### Calculated density of states near the Fermi level and work function of films that contain arsenic

For 13 films that contain arsenic, the density of states near the Fermi level and work function were calculated with PBEsol in the unnamed code. The values are given below.

| crystal | crystal structure | film | DOS within 0.2 eV of the Fermi level (states/eV per atom) | work function (eV) |
|---|---|---|---|---|
| Th2SbAs(001) | – | 13 Å, As at the surface | 0.8 | 3.2 |
| VCrAs2(010) | Pmc2_1 | 6.2 Å | 0.9 | 3.4 |
| BaFe2As2(100) | I4/mmm | 7.8 Å | 0.8 | 3.5 |
| ZrRuAs(10-10) | P-62m | 11.4 Å | 0.7 | 3.7 |
| Th2Co3RuAs4(100) | – | 8 Å, Ru at the surface | 0.6 | 4.0 |
| ThCo2As2(100) | – | 8 Å, Co at the surface | 0.7 | 4.1 |
| Hf4BiAsP2(11-20) | P-6m2 | 7.5 Å | 0.6 | 4.1 |
| Ta2AsP(11-20) | – | 10 Å, As at the surface | 0.6 | 4.3 |
| Cu4BiAs3S4(001) | – | 11 Å, Bi at the surface | 0.4 | 4.3 |
| Nb3Si3GeAs2(100) | – | 10 Å, Ge at the surface | 0.6 | 4.6 |
| CuAsS(001) | – | 11 Å, As at the surface | 0.4 | 4.9 |
| WSiAs(001) | – | 8 Å, As at the surface | 0.7 | 4.9 |
| PdAsSe(110) | P2_13 | 8.6 Å | 0.4 | 5.1 |

The work function of PdAsSe(110), 5.1 eV, is the largest work function in the table. At the other end stands Th2SbAs(001) with 3.2 eV. A higher density of states near the Fermi level tends to go with a smaller work function, though not in every case. An exception is WSiAs(001): its density of states near the Fermi level is higher than that of Th2Co3RuAs4(100) (0.7 states/eV per atom against 0.6 states/eV per atom), yet its work function is larger (4.9 eV against 4.0 eV).